# Computed band gaps for crystals of space group C2/m

This table lists the band gaps of 8 crystals of space group C2/m, calculated with HSE06 in the unnamed code. The structures used here come from an earlier relaxation with r2SCAN. The mean atomic mass isn't a calculated result. It follows directly from the formula.

| crystal | mean atomic mass (u) | band gap (eV) |
|---|---|---|
| Al2O3 | 20.39 | 6.6 |
| Ga2O3 | 37.49 | 4.2 |
| In2O3 | 55.53 | 2.5 |
| Si | 28.09 | 0.8 |
| WMo7N8 | 60.47 | 0.0 |
| Pd3Sn4 | 113.44 | 0.0 |
| Ni3Sn4 | 92.99 | 0.0 |
| W5Mo3N8 | 82.44 | 0.0 |

Here the band gap falls steadily as one element moves down its group: Al2O3 6.6 eV, Ga2O3 4.2 eV, In2O3 2.5 eV. On the whole, a higher mean atomic mass goes along with a smaller band gap in this table. Ga2O3 doesn't follow this tendency: its mean atomic mass is higher than that of Si (37.49 u against 28.09 u), yet its band gap is larger (4.2 eV against 0.8 eV). The mean band gap is 4.4 eV across the 3 crystals that contain oxygen, compared with 0.2 eV across the others.